## A comparison of change in volume per atom and maximum atomic spin moment in point defects in crystals that contain silver

The table below lists the change in volume per atom and maximum atomic spin moment of 7 point defects in crystals that contain silver, calculated with r2SCAN in the unnamed plane-wave code.

```json
[
  {"crystal": "AlAgTe2", "crystal structure": "I-42d", "defect": "As-doped, cell of 32 atoms", "change in volume (%)": -1.53, "max. spin moment of an atom (μB)": 0.22},
  {"crystal": "Ag2SO3", "crystal structure": "P2_1/c", "defect": "Sb-doped, cell of 48 atoms", "change in volume (%)": 1.33, "max. spin moment of an atom (μB)": 0.17},
  {"crystal": "Mg2AlAgS4", "crystal structure": "I-42m", "defect": "Na-doped, cell of 40 atoms", "change in volume (%)": 1.07, "max. spin moment of an atom (μB)": 0.07},
  {"crystal": "Ag3SeNO3", "crystal structure": "R3c", "defect": "Sb-doped, cell of 32 atoms", "change in volume (%)": 0.53, "max. spin moment of an atom (μB)": 0.10},
  {"crystal": "K2Ag2SiGeO6", "crystal structure": "C2", "defect": "Ni-doped, cell of 36 atoms", "change in volume (%)": 0.08, "max. spin moment of an atom (μB)": 0.94},
  {"crystal": "Cs4AgAu3O4", "crystal structure": "Fmm2", "defect": "Pb-doped, cell of 36 atoms", "change in volume (%)": 2.45, "max. spin moment of an atom (μB)": 0.05},
  {"crystal": "InAgS2", "crystal structure": "P3m1", "defect": "Ti-doped, cell of 36 atoms", "change in volume (%)": -1.25, "max. spin moment of an atom (μB)": 0.49}
]
```

Pb-doped Cs4AgAu3O4 shows the largest change in volume per atom in the set, 2.45 %, while the smallest change in volume per atom, -1.53 %, is found for As-doped AlAgTe2. The data suggest an inverse tendency: where the maximum atomic spin moment is larger, the change in volume per atom is usually smaller. Ni-doped K2Ag2SiGeO6 and As-doped AlAgTe2 go against this tendency. Ni-doped K2Ag2SiGeO6 has the larger maximum atomic spin moment of the two (0.94 μB against 0.22 μB). Yet its change in volume per atom is larger: 0.08 % against -1.53 %.